### Computed bulk modulus and transverse speed of sound of crystals of space group Cmcm

Listed here are 9 crystals of space group Cmcm together with their bulk modulus and transverse speed of sound. The calculations used PBEsol as implemented in Quantum ESPRESSO.

\begin{tabular}{lrr}
\hline
crystal & bulk modulus (GPa) & transverse speed of sound (km/s) \\
\hline
ScVO4 & 87 & 3.714 \\
TlCl & 21 & 1.018 \\
SrSi & 47 & 3.034 \\
TiAl2 & 110 & 4.278 \\
BaSi & 36 & 2.043 \\
HfSi & 162 & 3.092 \\
CaGe & 51 & 3.068 \\
LiTi2N3 & 141 & 4.489 \\
CaSi & 57 & 4.088 \\
\hline
\end{tabular}

At the top of the range in bulk modulus stands HfSi with 162 GPa. At the bottom stands TlCl with 21 GPa. On the whole, bulk modulus follows transverse speed of sound: where the transverse speed of sound is higher, the bulk modulus tends to be higher. Compare TiAl2 with HfSi. TiAl2 has the higher transverse speed of sound, 4.278 km/s against 3.092 km/s, and still its bulk modulus of 110 GPa is lower than the 162 GPa of HfSi.